### Calculated minimum direct gaps of crystals that contain aluminium

The following table gives calculated values for 11 crystals that contain aluminium: the minimum direct gaps, obtained with r2SCAN in VASP 6.6.1. The geometry of each crystal was taken from a previous relaxation with PBEsol. Of the listed quantities, the mean atomic mass is the one that does not depend on the calculations, since the formula determines it.

| crystal | structure | mean atomic mass (u) | minimum direct gap (eV) |
|---|---|---|---|
| YAlO3 | Pnma | 32.78 | 6.40 |
| Al2O3 | Pnma | 20.39 | 4.42 |
| NbAlO4 | P-42_1m | 30.65 | 3.25 |
| ScAl5Ag6O12 | P-31m | 42.46 | 2.07 |
| YAl3In2N6 | Cm | 40.29 | 2.04 |
| Al3Ga2InN6 | P3m1 | 34.94 | 1.58 |
| YScAl2N4 | Pmm2 | 30.48 | 1.36 |
| Al5SbAs2P2 | Imm2 | 46.85 | 1.35 |
| Sr2TaAlS6 | C2/m | 57.55 | 0.95 |
| AlGa2Sb3 | I-4m2 | 88.62 | 0.81 |
| VAlFe2 | Heusler | 47.40 | 0.46 |

The minimum direct gap mostly runs against the mean atomic mass: crystals with a higher mean atomic mass generally show a smaller minimum direct gap. The trend does not hold for ScAl5Ag6O12 and YScAl2N4. Although ScAl5Ag6O12 has the higher mean atomic mass, 42.46 u compared with 30.48 u, its minimum direct gap of 2.07 eV is larger than that of YScAl2N4, 1.36 eV.